### Values of density and mean nearest-neighbour distance for a set of crystals that contain selenium

The table lists density and mean nearest-neighbour distance for 14 crystals that contain selenium. I calculated every value with LDA, running CP2K 2026.2.

| crystal | density (g/cm³) | mean nearest-neighbour distance (Å) |
|---|---|---|
| Ca2SeO (P4/mmm) | 3.704 | 2.696 |
| NaGaSeS (R3m) | 4.332 | 2.606 |
| PSe (P-3m1) | 4.810 | 2.504 |
| Sn2SeS3 (P3m1) | 5.104 | 2.584 |
| CsInSe2 (I4/mcm) | 5.418 | 2.842 |
| Ge4Se3S (P4/mmm) | 5.685 | 2.699 |
| Ti2TeSe3 (P3m1) | 5.770 | 2.569 |
| Cd4HgSe5 (P3m1) | 6.269 | 2.618 |
| SbAs3Te3Se3 (Pm) | 6.313 | 2.719 |
| MgPb2Se3 (P-3m1) | 7.517 | 2.879 |
| Ni3Se2 (R32) | 7.873 | 2.316 |
| Hg3Se2S (P3m1) | 8.115 | 2.587 |
| Hg6Te2Se3S (P3m1) | 8.124 | 2.637 |
| Pb4Se3S (Imma) | 8.667 | 2.944 |

Between the density and the mean nearest-neighbour distance there is no clear connection in these results. The highest density belongs to Pb4Se3S (8.667 g/cm³), while Ca2SeO has the lowest (3.704 g/cm³). The 3 crystals that contain mercury have a mean density of 7.503 g/cm³, and the others one of 5.927 g/cm³.